This entry records calculated mean nearest-neighbour distance and density for 10 crystals that contain lead. All values were obtained with PET-MAD-S 1.6 as implemented in UPET 0.3.1.

\begin{tabular}{lrrr}
\hline
crystal & structure & mean nearest-neighbour distance (Å) & density (g/cm³) \\
\hline
Pb2TeSe & Pm & 3.12 & 8.0 \\
Cd5PbTe6 & C2/m & 3.05 & 7.3 \\
Sc4CdPb & P-6m2 & 2.98 & 6.0 \\
Mg7PbTe2Se6 & Amm2 & 2.63 & 3.9 \\
SnPbP2 & R3m & 2.56 & 5.0 \\
Si3Ge4Pb & P-43m & 2.47 & 5.1 \\
Si3Pb & C2/m & 2.42 & 5.0 \\
Hf5Ge3PbC3 & P3m1 & 2.35 & 9.2 \\
CaSn2PbO6 & Pmm2 & 2.12 & 7.2 \\
ZrGePb2O6 & Amm2 & 1.98 & 8.2 \\
\hline
\end{tabular}

Hf5Ge3PbC3 shows the highest density, 9.2 g/cm³, whereas Mg7PbTe2Se6 shows the lowest, 3.9 g/cm³. Within this set, the mean nearest-neighbour distance shows no evident dependence on the density. Cd5PbTe6 and CaSn2PbO6 have nearly the same density (7.3 g/cm³ and 7.2 g/cm³) but clearly different values of the mean nearest-neighbour distance (3.05 Å and 2.12 Å).